The table lists transverse speed of sound and density for 6 crystals that contain oxygen. All values were calculated with optB88-vdW in SIESTA.

```
crystal	transverse speed of sound (km/s)	density (g/cm³)
HfSO (P2_13)	2.71	8.142
K2SrSb2O7 (I4/mmm)	3.27	4.828
IrO2 (Pa-3)	3.37	12.535
KTaO3 (cubic perovskite)	4.31	6.878
Mg3ZnO4 (Pm-3m)	5.06	4.303
Mg3ZnO4 (P4/mmm)	5.07	4.307
```

IrO2 has the highest density in the table: 12.535 g/cm³. Mg3ZnO4 (Pm-3m) has the lowest: 4.303 g/cm³. The trend is negative. A higher transverse speed of sound usually comes with a lower density. Not every pair fits. For IrO2, the transverse speed of sound is 3.37 km/s, higher than the 2.71 km/s of HfSO. Its density of 12.535 g/cm³ is higher than the 8.142 g/cm³ of HfSO.